Point defects in crystals that contain antimony and their distance to the site's neighbours and change in volume per atom

The table lists 9 point defects in crystals that contain antimony. For each one it gives the distance to the site's neighbours and change in volume per atom. All values were calculated with CHGNet 0.3.0+D3(BJ) in the chgnet package.

```
crystal,crystal structure,defect,mean distance to neighbours (Å),change in volume (%)
ZnSb2O4,P4_2/mbc,"Pb-doped, cell of 28 atoms",2.2667,-1.6
Ga2SbAs,P-4m2,"P-doped, cell of 32 atoms",2.3641,-0.8
Al5GaSb2P4,Cm,"S-doped, cell of 24 atoms",2.3573,-0.6
Al3GaSb4,R3m,8.33% Zn,2.6138,-0.5
AgSbO3,Fd-3m,"Au-doped, cell of 40 atoms",2.5835,-0.1
Sb2TeSe2,R3m,"14.3% Bi, +2% biaxial strain in the (0001) plane",2.9507,0.0
SrHfSb2Te2,Pmm2,"P-doped, −0.75% biaxial strain in the (100) plane, cell of 24 atoms",3.3485,0.9
Al2GaInSb2As2,Pm,"Pb-doped, +1.2% biaxial strain in the (001) plane, cell of 32 atoms",2.8838,0.9
SbSBr,Pnma,25% Pb,2.9753,1.9
```

The change in volume per atom spans from -1.6 % for Pb-doped ZnSb2O4 to 1.9 % for SbSBr with 25% Pb. Compare the distance to the site's neighbours and change in volume per atom columns. Mostly, where the distance to the site's neighbours is larger, the change in volume per atom is larger too. Take P-doped Ga2SbAs and S-doped Al5GaSb2P4. The distance to the site's neighbours of P-doped Ga2SbAs is larger (2.3641 Å vs. 2.3573 Å), but its change in volume per atom is smaller (-0.8 % vs. -0.6 %). This goes against the trend. Similar distance to the site's neighbours does not mean similar change in volume per atom. Sb2TeSe2 with 14.3% Bi has 2.9507 Å and SbSBr with 25% Pb has 2.9753 Å. But the change in volume per atom is 0.0 % for Sb2TeSe2 with 14.3% Bi and 1.9 % for SbSBr with 25% Pb.